# Calculated substitution energy and distance to the site's neighbours of point defects in crystals that contain calcium

This table collects our PET-OMat-S results for the substitution energy and distance to the site's neighbours of 19 point defects in crystals that contain calcium. We run all calculations in UPET.

```
crystal     crystal structure                                                             defect  substitution energy (eV)  mean distance to neighbours (Å)
CaZnF4                   Cmmm                                         Al-doped, cell of 24 atoms                       2.9                            1.855
Ba2CaIrO6               Fm-3m                                         Ru-doped, cell of 40 atoms                      -0.7                            1.936
Ca2Sn3O8                 C2/m                                         Ta-doped, cell of 26 atoms                      -3.0                            2.026
CaGa2O4                spinel                                         Na-doped, cell of 28 atoms                       4.3                            2.183
CaMgF4                   Cmmm                                         Ag-doped, cell of 24 atoms                       7.0                            2.305
BaCaF4                   R-3m                                         Lu-doped, cell of 24 atoms                       0.9                            2.356
CaFe2As2               I4/mmm                                         Ni-doped, cell of 25 atoms                      -0.3                            2.368
CaGaN                  P4/nmm                                         Mg-doped, cell of 24 atoms                       1.2                            2.398
Ca2ZnGe3H2                 Pm                                         Li-doped, cell of 32 atoms                       1.4                            2.439
CaMnBiAs               I4/mmm  Fe-doped, +3% biaxial strain in the (001) plane, cell of 40 atoms                       0.2                            2.450
CaF2                 fluorite                                         Te-doped, cell of 24 atoms                       9.5                            2.553
CaSO4                    Cmcm                                         Ag-doped, cell of 48 atoms                       7.6                            2.613
CaIr2             cubic Laves                                         Ni-doped, cell of 24 atoms                       0.2                            2.649
CaZn2Sb2                P-3m1                                         Al-doped, cell of 30 atoms                       0.3                            2.725
SrCaTi2O6               I-42m                                         Ba-doped, cell of 40 atoms                       0.7                            2.820
CaMg2Bi2                P-3m1                                         Li-doped, cell of 30 atoms                      -0.1                            2.952
Ca2Cu6P5               I4/mmm                                         Cd-doped, cell of 26 atoms                       3.3                            3.059
CaCdAu2               Heusler                                         Ag-doped, cell of 32 atoms                       0.6                            3.081
BaCaSi4                  P2/m                                         Rb-doped, cell of 24 atoms                       1.4                            3.271
```

For these crystals, the distance to the site's neighbours tells us little about the substitution energy: the two show no clear relation. The distance to the site's neighbours of Ag-doped CaSO4 is 2.613 Å and that of Ni-doped CaIr2 is 2.649 Å, almost the same, yet the substitution energy differs clearly, 7.6 eV against 0.2 eV. The substitution energy ranges from -3.0 eV for Ta-doped Ca2Sn3O8 to 9.5 eV for Te-doped CaF2. The mean substitution energy comes to 5.1 eV for the 4 crystals that contain fluorine and to 1.1 eV for the others. The report treats neutral defects and gives their energies for atom exchange with the pure elements.